**Calculated band gap and Debye temperature of crystals of three elements**

This table holds calculated values of the band gap and Debye temperature for 6 crystals of three elements, obtained with PBE in VASP.

```
crystal   structure  band gap (eV)  elastic Debye temperature (K)
ZrTiC2       P4/mmm          0.000                            775
HfGeO4           Pc          3.397                            499
Sc3GaN4       P-43m          1.926                            482
Al2NiRh      P4/mmm          0.000                            475
TaNbC          P3m1          0.000                            457
GaAl3As4      P-43m          1.022                            366
```

In this table, the Debye temperature does not follow the band gap in any clear way.